Notes on crystals that contain gallium: mean nearest-neighbour distance, elastic constant C12, maximum zone-centre phonon frequency without LO shift and Young's modulus

This table gives the mean nearest-neighbour distance, elastic constant C12, maximum zone-centre phonon frequency without LO shift and Young's modulus of 7 crystals that contain gallium. The values are results of calculations with SevenNet-0 in SevenNet 0.13.0.

```
crystal             mean nearest-neighbour distance (Å)  C12 (GPa)  max. phonon at Γ, no LO shift (cm⁻¹)  Young's modulus (GPa)
GaAgSn2O6 (R3)                                     2.07     135.56                                   632                 125.94
Mn6AlGaC2 (P4/mmm)                                 2.06      97.81                                   587                 109.72
Mn6GaCdC2 (P4/mmm)                                 2.09      91.64                                   606                 101.40
GaCo3Cu4 (P3m1)                                    2.50     133.56                                   255                  94.97
GaInCu2O4 (P-3m1)                                  1.92      93.89                                   719                  87.44
LiGaS2 (I-42d)                                     2.34      24.87                                   325                  51.53
YGaPb (P-62m)                                      2.98      53.88                                   142                  18.09
```

The elastic constant C12 reaches its maximum for GaAgSn2O6 and its minimum for LiGaS2. The two values are 135.56 GPa and 24.87 GPa. Crystals with a higher Young's modulus tend to have a higher elastic constant C12 as well. The rule is not strict. Mn6AlGaC2 is an exception. Its Young's modulus is higher than that of GaCo3Cu4 (109.72 GPa against 94.97 GPa). Yet its elastic constant C12, 97.81 GPa, is lower than that of GaCo3Cu4, 133.56 GPa.